# Table of band gap, mean nearest-neighbour distance and density for crystals that contain calcium

This table lists band gap, mean nearest-neighbour distance and density for 10 crystals that contain calcium. All values were calculated with PBEsol in Quantum ESPRESSO 7.5.

```
crystal    structure  band gap (eV)  mean nearest-neighbour distance (Å)  density (g/cm³)
SrCa4           I4/m           0.00                                3.842              1.9
CaLi       CsCl type           0.00                                3.413              1.3
Ca2In           Pnma           0.00                                3.243              3.5
Ca3BiAs        Pm-3m           0.00                                2.950              4.1
Ca2Pd2Ge        Fdd2           0.00                                2.694              5.8
SrCa3O4        Pm-3m           3.25                                2.436              3.9
CaSc2GeO6      Fm-3m           0.00                                2.181              3.8
BaCaHf2O6       Amm2           3.81                                2.147              7.5
Ca2TiNbO6     P4/mmm           0.00                                2.112              4.4
Ca2TiSnO6      Fm-3m           3.28                                2.100              4.7
```

A higher density tends to go with a smaller mean nearest-neighbour distance. Ca3BiAs and CaSc2GeO6 are one exception to this. The density of Ca3BiAs is higher (4.1 g/cm³ against 3.8 g/cm³). Its mean nearest-neighbour distance is larger (2.950 Å against 2.181 Å). The mean nearest-neighbour distance ranges from 2.100 Å for Ca2TiSnO6 to 3.842 Å for SrCa4.